# Maximum gap near the Fermi level and substitution energy of zinc-doped crystals

The table below lists the maximum gap near the Fermi level and substitution energy of 11 zinc-doped crystals. All values were calculated with PBEsol in VASP 6.6.1.

| crystal | crystal structure | defect | max. gap near the Fermi level (eV) | substitution energy (eV) |
|---|---|---|---|---|
| InCuO2 | C2/m | Zn-doped, +0.75% biaxial strain in the (11-20) plane, cell of 36 atoms | 0.214 | -0.3 |
| MgTiBi2S6 | R3 | Zn-doped, cell of 30 atoms | 0.767 | 0.6 |
| AlGa2As3 | Imm2 | Zn-doped, cell of 30 atoms | 0.845 | 0.8 |
| CuP2 | P2_1/c | Zn-doped, cell of 24 atoms | 0.700 | 0.8 |
| Ga3AlAs4 | I222 | Zn-doped, +0.5% biaxial strain in the (100) plane, cell of 32 atoms | 0.542 | 0.9 |
| Sc3In2N5 | C2/m | Zn-doped, cell of 30 atoms | 1.184 | 1.0 |
| ScGaInN3 | P3m1 | Zn-doped, cell of 24 atoms | 1.399 | 1.5 |
| LiInO2 | I4_1/amd | Zn-doped, cell of 32 atoms | 1.529 | 2.5 |
| AlInCu2O4 | R-3m | Zn-doped, cell of 32 atoms | 0.652 | 4.1 |
| Al2SiO5 | Pnnm | Zn-doped, cell of 32 atoms | 4.533 | 6.0 |
| ZrO2 | P4_2/nmc | Zn-doped, cell of 24 atoms | 3.781 | 10.4 |

Zn-doped ZrO2 came out with the highest substitution energy, 10.4 eV, and Zn-doped InCuO2 with the lowest substitution energy, -0.3 eV. When the crystals were compared, those with a larger maximum gap near the Fermi level mostly also had a higher substitution energy. The trend was broken by Zn-doped MgTiBi2S6 and Zn-doped Ga3AlAs4: although the maximum gap near the Fermi level of Zn-doped MgTiBi2S6 (0.767 eV) was larger than that of Zn-doped Ga3AlAs4 (0.542 eV), its substitution energy (0.6 eV) was lower than that of Zn-doped Ga3AlAs4 (0.9 eV). Averaged over the 5 crystals that contain oxygen, the substitution energy was 4.5 eV. For the other crystals it was 0.9 eV. All defects were treated as neutral. Their energies referred to atoms exchanged with the pure elements.